## Table of linear thermal expansion coefficient at 300 K and Young's modulus for crystals that contain nickel

For 13 crystals that contain nickel, the linear thermal expansion coefficient at 300 K and Young's modulus were calculated with PET-OMAD-S in UPET 0.3.1 and collected in the table below.

```json
[
  {"crystal": "InNi", "structure": "CsCl type", "linear thermal expansion at 300 K (×10⁻⁶/K)": 19.6, "Young's modulus (GPa)": 105.32},
  {"crystal": "LuNi2Sn", "structure": "Heusler", "linear thermal expansion at 300 K (×10⁻⁶/K)": 16.9, "Young's modulus (GPa)": 116.66},
  {"crystal": "MgInNi2", "structure": "Heusler", "linear thermal expansion at 300 K (×10⁻⁶/K)": 15.8, "Young's modulus (GPa)": 92.41},
  {"crystal": "NiAs", "structure": "NiAs type", "linear thermal expansion at 300 K (×10⁻⁶/K)": 13.0, "Young's modulus (GPa)": 116.64},
  {"crystal": "NiAsSe", "structure": "P2_13", "linear thermal expansion at 300 K (×10⁻⁶/K)": 12.3, "Young's modulus (GPa)": 143.30},
  {"crystal": "NiS", "structure": "R3m", "linear thermal expansion at 300 K (×10⁻⁶/K)": 10.3, "Young's modulus (GPa)": 164.01},
  {"crystal": "Ni3S2", "structure": "R32", "linear thermal expansion at 300 K (×10⁻⁶/K)": 10.1, "Young's modulus (GPa)": 157.15},
  {"crystal": "NiRh3", "structure": "P-6m2", "linear thermal expansion at 300 K (×10⁻⁶/K)": 9.8, "Young's modulus (GPa)": 300.76},
  {"crystal": "NiIrSi4", "structure": "P4/mmm", "linear thermal expansion at 300 K (×10⁻⁶/K)": 9.1, "Young's modulus (GPa)": 142.49},
  {"crystal": "TiNiSn", "structure": "half-Heusler", "linear thermal expansion at 300 K (×10⁻⁶/K)": 9.1, "Young's modulus (GPa)": 173.89},
  {"crystal": "Hf3TiNi4Sn4", "structure": "P-43m", "linear thermal expansion at 300 K (×10⁻⁶/K)": 9.0, "Young's modulus (GPa)": 174.99},
  {"crystal": "HfNiSi", "structure": "Pnma", "linear thermal expansion at 300 K (×10⁻⁶/K)": 8.6, "Young's modulus (GPa)": 250.74},
  {"crystal": "NiRu3", "structure": "P-6m2", "linear thermal expansion at 300 K (×10⁻⁶/K)": 7.1, "Young's modulus (GPa)": 368.18}
]
```

A higher Young's modulus tended to go with a smaller linear thermal expansion coefficient at 300 K in this table. Not every pair followed it. NiS had a higher Young's modulus than NiIrSi4 (164.01 GPa against 142.49 GPa), but a linear thermal expansion coefficient at 300 K of 10.3 ×10⁻⁶/K, which was larger than the 9.1 ×10⁻⁶/K of NiIrSi4. NiRu3 came out with the highest Young's modulus (368.18 GPa), while MgInNi2 had the lowest (92.41 GPa).